# Crystals of four elements: bulk modulus and elastic constant C13

Logged here are 12 crystals of four elements with their bulk modulus and elastic constant C13, computed at the SevenNet-l3i5 level using SevenNet.

```
crystal     structure  bulk modulus (GPa)  C13 (GPa)
NaYSi2O6       P4/mmm               215.3     172.15
NbCo3Cu3Os      P-4m2               189.4     166.96
CoNiPt2Si8        R3m               156.1     144.28
CaSc2TiO6          R3               154.9      93.15
Fe2RuBiO6          R3               137.3     105.45
GaB3Sb2P2         R3m                97.2      45.64
Al2PbB2O7         R32                95.0      64.94
Ca2SiCO6          R32                66.4      41.45
Y4SbAsS3        P-6m2                60.2      38.82
ZnHgSeS           R3m                48.7      34.70
GaHgSbSe          R3m                33.8      20.84
ScGa2InSe6      P-3m1                23.3      10.39
```

The elastic constant C13 is highest for NaYSi2O6 (172.15 GPa) and lowest for ScGa2InSe6 (10.39 GPa). Where the elastic constant C13 is higher, the bulk modulus is mostly higher as well, though not in every case. It does not hold for Fe2RuBiO6 against CaSc2TiO6: elastic constant C13 105.45 GPa against 93.15 GPa, but bulk modulus 137.3 GPa against 154.9 GPa, so the bulk modulus of Fe2RuBiO6 is lower. Taking only the 3 crystals that contain selenium gives a mean elastic constant C13 of 21.98 GPa. The rest of the table gives 96.98 GPa.